## Results for sheets that contain zirconium: electron affinity, band gap and ionisation energy

VASP was used to calculate electron affinity, band gap and ionisation energy at the r2SCAN level for 10 sheets that contain zirconium, and the table reports the values obtained. The geometries are those obtained from an earlier relaxation with PBEsol.

```
crystal      electron affinity (eV)  band gap (eV)  ionisation energy (eV)
ZrPtSe4                        4.93           0.31                     5.2
ZrHf2Se6                       5.04           0.76                     5.8
Zr2Hf4Se11S                    5.07           0.79                     5.9
Zr3Se2S4                       5.23           0.95                     6.2
ZrHf2Se2S4                     5.10           1.09                     6.2
ZrHf2SeS5                      5.14           1.33                     6.5
Zr3Cl4F2                       2.85           1.35                     4.2
ZrS3                           4.79           1.44                     6.2
ZrHf2S6                        5.18           1.47                     6.6
ZrHfO4                         3.15           5.08                     8.2
```

In general, where the band gap is larger, the ionisation energy is higher too. Compare Zr3Cl4F2 (band gap 1.35 eV, ionisation energy 4.2 eV) with Zr2Hf4Se11S (band gap 0.79 eV, ionisation energy 5.9 eV). Here the crystal with the larger band gap has the lower ionisation energy.

For the subset of 6 crystals that contain selenium, the average band gap is 0.87 eV. The complementary subset averages 2.33 eV. The largest value of band gap is found for ZrHfO4, the smallest for ZrPtSe4. The two values are 5.08 eV and 0.31 eV. ZrHf2SeS5 and Zr3Cl4F2 have nearly the same band gap (1.33 eV and 1.35 eV) but clearly different ionisation energies (6.5 eV and 4.2 eV).